Sulfur vacancies: defect formation energy, maximum shift of a host atom and gap between filled and empty levels

This brief covers 13 sulfur vacancies. For each, it gives defect formation energy, maximum shift of a host atom and gap between filled and empty levels. The values come from PBEsol calculations run in the unnamed plane-wave code.

<table>
<tr><th>crystal</th><th>crystal structure</th><th>defect</th><th>defect formation energy (eV)</th><th>max. shift of a host atom (Å)</th><th>gap between filled and empty levels (eV)</th></tr>
<tr><td>AlIn3S6</td><td>R3</td><td>S vacancy (site 1 of 2), cell of 29 atoms</td><td>2.15</td><td>1.069</td><td>0.70</td></tr>
<tr><td>SnS2</td><td>–</td><td>S vacancy, sheet, cell of 35 atoms</td><td>1.13</td><td>0.564</td><td>0.66</td></tr>
<tr><td>Cd5HgS6</td><td>P3m1</td><td>S vacancy (site 1 of 6), cell of 35 atoms</td><td>2.77</td><td>0.686</td><td>0.78</td></tr>
<tr><td>Zn2CdTe2S</td><td>Cm</td><td>S vacancy, cell of 35 atoms</td><td>2.94</td><td>0.887</td><td>1.06</td></tr>
<tr><td>W4S3O5</td><td>–</td><td>S vacancy (site 1 of 2), sheet, cell of 35 atoms</td><td>2.66</td><td>0.151</td><td>0.86</td></tr>
<tr><td>ZnCd5Se3S3</td><td>P3m1</td><td>S vacancy (site 1 of 3), cell of 47 atoms</td><td>2.70</td><td>0.782</td><td>0.92</td></tr>
<tr><td>KBiS2</td><td>R-3m</td><td>S vacancy, cell of 27 atoms</td><td>2.19</td><td>0.167</td><td>1.02</td></tr>
<tr><td>Ta4SeS3N4</td><td>I4mm</td><td>S vacancy (next to 4 N, 2 S, 2 Se and 5 Ta), cell of 23 atoms</td><td>1.38</td><td>0.218</td><td>0.00</td></tr>
<tr><td>ScZrAgS4</td><td>Imma</td><td>S vacancy (next to 1 Ag, 1 Sc and 2 Zr), cell of 27 atoms</td><td>3.34</td><td>1.812</td><td>0.62</td></tr>
<tr><td>LaSc2S4I</td><td>P4/mmm</td><td>S vacancy, cell of 31 atoms</td><td>3.00</td><td>0.383</td><td>0.00</td></tr>
<tr><td>WMoS4</td><td>–</td><td>S vacancy (next to 1 Mo and 2 W), sheet, cell of 35 atoms</td><td>3.03</td><td>0.084</td><td>1.25</td></tr>
<tr><td>PtS</td><td>P4_2/mmc</td><td>S vacancy, −0.75% biaxial strain in the (001) plane, cell of 31 atoms</td><td>3.68</td><td>0.135</td><td>0.56</td></tr>
<tr><td>Zn3HgS4</td><td>Pm</td><td>S vacancy (site 3 of 4), +2% biaxial strain in the (010) plane, cell of 31 atoms</td><td>3.83</td><td>0.656</td><td>1.24</td></tr>
</table>

For defect formation energy, the S vacancy in Zn3HgS4 leads with 3.83 eV. The S vacancy in SnS2 comes last with 1.13 eV. There is no clear pattern between the gap between filled and empty levels and the defect formation energy in this data. Each defect is neutral. Its energy counts atoms as exchanged with the pure elements.